Listed here are 14 crystals that contain oxygen with their density and mean nearest-neighbour distance. The values come from calculations with SevenNet-0, run in SevenNet. Mean atomic masses in the table come directly from the formulas, not from the calculations.

| crystal | structure | density (g/cm³) | mean nearest-neighbour distance (Å) | mean atomic mass (u) |
|---|---|---|---|---|
| Li2ZrTeO6 | R3 | 4.9 | 1.978 | 32.87 |
| Cs6I4O | R-3c | 3.8 | 3.287 | 120.10 |
| TiAlO3 | R-3 | 4.2 | 1.896 | 24.57 |
| Zr3TiO8 | I-42m | 5.4 | 2.002 | 37.46 |
| Sr2RuSnO6 | P4/mbm | 6.2 | 2.147 | 49.10 |
| MgZn3O4 | Pm-3m | 5.9 | 2.159 | 35.56 |
| MgCdSn2O4 | P3m1 | 5.3 | 2.162 | 54.77 |
| Sr2ZrTiO6 | I4/m | 5.1 | 2.126 | 41.03 |
| HfCdB2O6 | R-3 | 6.1 | 1.555 | 40.85 |
| NbFeSn2O6 | P4/mmm | 6.1 | 2.129 | 48.22 |
| LuScAlGaO6 | R3 | 6.3 | 1.964 | 41.26 |
| RbKAl2Ge2O8 | P3 | 3.3 | 1.942 | 32.27 |
| BaSn2PbO6 | P4/nbm | 7.8 | 2.218 | 67.79 |
| V2AlO4 | Imma | 4.2 | 1.956 | 27.55 |

Between HfCdB2O6, at 1.555 Å, and Cs6I4O, at 3.287 Å, lie all other mean nearest-neighbour distances of the table. A higher mean atomic mass goes, on the whole, with a larger mean nearest-neighbour distance. LuScAlGaO6 runs against this tendency: its mean atomic mass of 41.26 u is higher than that of MgZn3O4 (35.56 u), yet its mean nearest-neighbour distance, 1.964 Å, is smaller than the 2.159 Å of MgZn3O4. Likewise, HfCdB2O6 has a higher mean atomic mass than Li2ZrTeO6 (40.85 u compared with 32.87 u), while its mean nearest-neighbour distance is smaller, at 1.555 Å against 1.978 Å.